Crystals that contain scandium: elastic constant C12 and maximum zone-centre phonon frequency without LO shift

The table lists elastic constant C12 and maximum zone-centre phonon frequency without LO shift for 8 crystals that contain scandium, calculated with PET-OMAD-S in UPET.

```
crystal     structure  C12 (GPa)  max. phonon at Γ, no LO shift (cm⁻¹)
ScInNi2       Heusler        109                                   246
ScAl2GaN4        P3m1        122                                   780
Sc3AlPb         Pm-3m          1                                   448
ScGaPd2       Heusler        126                                   234
CaSc2Si2         P4mm          2                                   382
Mg4Sc            I4/m         22                                   253
Y3Sc2InAs6       P3m1         46                                   265
YSc4N5         I4/mmm         90                                   648
```

Of all entries, ScAl2GaN4 shows the highest maximum zone-centre phonon frequency without LO shift (780 cm⁻¹) and ScGaPd2 the lowest (234 cm⁻¹). Maximum zone-centre phonon frequency without LO shift and elastic constant C12 show no consistent connection in these data.